Crystals that contain molybdenum, calculated formation energy, longitudinal speed of sound, density and volume per atom

Below are calculated values of the formation energy, longitudinal speed of sound, density and volume per atom for 15 crystals that contain molybdenum. The method throughout was PET-MAD-S 1.6, run in UPET 0.3.1.

```
crystal            formation energy (eV/atom)  longitudinal speed of sound (km/s)  density (g/cm³)  volume per atom (Å³)
WMo2N3 (P6_3/mmc)                      −0.447                               6.847           11.575                 9.989
W2MoN3 (P-62c)                         −0.271                               5.988           13.866                10.092
W2MoN3 (P-62m)                         −0.280                               5.944           13.850                10.104
ZrMo3N4 (P-6m2)                        −0.721                               7.700            8.528                10.589
HfNb2Mo3N6 (P3m1)                      −0.875                               7.510            9.609                10.602
Hf2WMoN4 (P-6m2)                       −1.026                               5.922           13.554                10.610
HfTa2MoC4 (R3m)                        −0.647                               5.979           12.701                11.185
TiMoN (I-4m2)                          −0.961                               7.276            7.300                11.967
WMoC (R3m)                             −0.074                               5.780           13.170                12.264
TaMoSi2 (R-3m)                          0.112                               5.332            8.556                16.160
TiTaMo4 (Cmmm)                         −0.178                               5.328           10.472                16.191
NbMo3 (Cmmm)                           −0.032                               5.334            9.707                16.284
TaW2Mo (Pmmm)                          −0.091                               4.511           16.382                16.334
NbMo2 (Fmmm)                           −0.044                               5.238            9.586                16.445
NbMo2 (I4/mmm)                         −0.080                               5.319            9.573                16.468
```

There is a general tendency in the table for a larger volume per atom to go with a lower longitudinal speed of sound, although it does not hold for every pair. TiMoN goes against this: its volume per atom is larger than that of W2MoN3 (P-62m) (11.967 Å³ against 10.104 Å³), yet its longitudinal speed of sound is higher (7.276 km/s against 5.944 km/s). The 7 crystals that contain nitrogen have a mean longitudinal speed of sound of 6.741 km/s, against 5.353 km/s for the others. The highest longitudinal speed of sound in the table belongs to ZrMo3N4 (7.700 km/s), and the lowest to TaW2Mo (4.511 km/s). HfNb2Mo3N6 and Hf2WMoN4 have almost the same volume per atom (10.602 Å³ and 10.610 Å³), yet their values of longitudinal speed of sound differ clearly: 7.510 km/s against 5.922 km/s.